# A table of effective electron mass, effective hole mass and band gap for crystals of space group R3m

Each row is one of 16 crystals of space group R3m, with its effective electron mass, effective hole mass and band gap as calculated with PBE+D3(BJ) in CP2K 2026.2. Just so it's clear where the structures come from, they had been relaxed with PBE beforehand, not with the method used for these values.

```
crystal      electron mass (mₑ)  hole mass (mₑ)  band gap (eV)
GaIn4P5                    0.04             0.1           0.35
ZnCd3TeSe3                 0.05             0.2           0.50
Al4Ga3As7                  0.06             0.1           0.75
MgCd4Se5                   0.08             0.2           0.71
Al3In2As3P2                0.08             0.2           0.72
AlGa3In3P7                 0.08             0.2           0.67
Zn5Te2Se2S                 0.08             0.2           0.36
Al4GaAs5                   0.09             0.2           1.13
Cd4SeS3                    0.09             0.3           0.63
Al6GaAs7                   0.10             0.2           1.21
Al3In4P7                   0.11             0.2           1.20
SnC                        0.12             0.3           1.42
Zn3GaInO6                  0.17             0.9           0.94
Al2AsP                     0.32             0.3           1.46
Al3Ga2AsP4                 0.36             0.3           1.24
GaAlP2                     0.39             0.3           1.60
```

Broadly, crystals with a larger band gap also have a larger effective electron mass, though not every pair follows this. Not every pair fits. With 0.75 eV, Al4Ga3As7 has a larger band gap than Cd4SeS3 (0.63 eV), and still its effective electron mass of 0.06 mₑ is smaller than that of Cd4SeS3, 0.09 mₑ. Split the table into the 7 crystals that contain phosphorus and the others, and the mean effective electron mass is 0.20 mₑ for the first group and 0.09 mₑ for the second. If we look down the effective electron mass column, GaAlP2 has the largest effective electron mass, 0.39 mₑ, while GaIn4P5 has the smallest effective electron mass, 0.04 mₑ.